The volume per atom, maximum zone-centre phonon frequency without LO shift and effective electron mass of 14 crystals that contain lead were calculated with r2SCAN, using the unnamed plane-wave code, and are given in the table.

```
crystal,structure,volume per atom (Å³),"max. phonon at Γ, no LO shift (cm⁻¹)",electron mass (mₑ)
Ca2TiPbO6,P4/mmm,13.1,826,0.24
SnPbO3,cubic perovskite,13.5,684,0.27
CaPbO3,R-3,14.5,553,0.38
YNbPb2O6,Fm-3m,14.6,845,0.30
Ba3Hf2PbO9,P4/mmm,14.9,727,0.35
BaSrPb2O6,Imm2,15.3,617,0.43
Sr4SnPbO8,C2/m,15.5,704,0.52
CdPb2SeS2,P-3m1,25.3,245,0.27
MgCdPb2P4,I-4,26.8,355,0.04
CdPbTeSe,R3m,28.7,133,0.18
Zn2PbTe2Se,Cm,30.8,199,0.44
Cd2PbSe2S,I-4m2,30.9,245,0.28
Cd2PbTe2Se,Cm,35.5,174,0.34
RbPbI3,cubic perovskite,50.8,68,0.18
```

YNbPb2O6 has the highest maximum zone-centre phonon frequency without LO shift at 845 cm⁻¹. RbPbI3 has the lowest maximum zone-centre phonon frequency without LO shift at 68 cm⁻¹. Crystals with a higher maximum zone-centre phonon frequency without LO shift mostly have a smaller volume per atom, with some exceptions. Compare Sr4SnPbO8 and CaPbO3. Sr4SnPbO8 has a higher maximum zone-centre phonon frequency without LO shift (704 cm⁻¹ vs 553 cm⁻¹), but its volume per atom is larger: 15.5 Å³ vs 14.5 Å³. YNbPb2O6 is another exception: its maximum zone-centre phonon frequency without LO shift is higher than that of SnPbO3 (845 cm⁻¹ against 684 cm⁻¹), yet its volume per atom is larger (14.6 Å³ against 13.5 Å³). For the 7 crystals that contain oxygen, mean maximum zone-centre phonon frequency without LO shift is 708 cm⁻¹. For all others it is 203 cm⁻¹.